## Computed density, mean nearest-neighbour distance and minimum direct gap for crystals that contain oxygen

We ran TPSS calculations in VASP for 10 crystals that contain oxygen. The table shows the resulting density, mean nearest-neighbour distance and minimum direct gap.

```
crystal           structure  density (g/cm³)  mean nearest-neighbour distance (Å)  minimum direct gap (eV)
Si2GeSnO8              Imm2             5.51                                 1.81                     2.67
HfTiGe2O6             Fm-3m             6.21                                 2.12                     1.79
BaTiO3     cubic perovskite             5.98                                 2.17                     1.94
SnO2               fluorite             7.57                                 2.21                     1.57
SnO2                  Fd-3m             2.81                                 1.93                     1.52
Ba2ScTaO6            P4/mmm             7.01                                 2.18                     1.26
In6WO12                 R-3             7.36                                 2.04                     2.12
SnSiO4              P-42_1m             5.83                                 1.84                     2.06
SnSiO4               P2_1/c             5.87                                 1.83                     2.15
MgCdSnO3               Pmm2             4.70                                 2.03                     1.14
```

Where the density is higher, the mean nearest-neighbour distance is usually larger too. Not all crystals follow this. SnSiO4 (P2_1/c) has a higher density than MgCdSnO3, 5.87 g/cm³ against 4.70 g/cm³. Its mean nearest-neighbour distance, 1.83 Å, is still smaller than the 2.03 Å of MgCdSnO3. SnO2 (fluorite) has the highest density, at 7.57 g/cm³. SnO2 (Fd-3m) has the lowest density, at 2.81 g/cm³.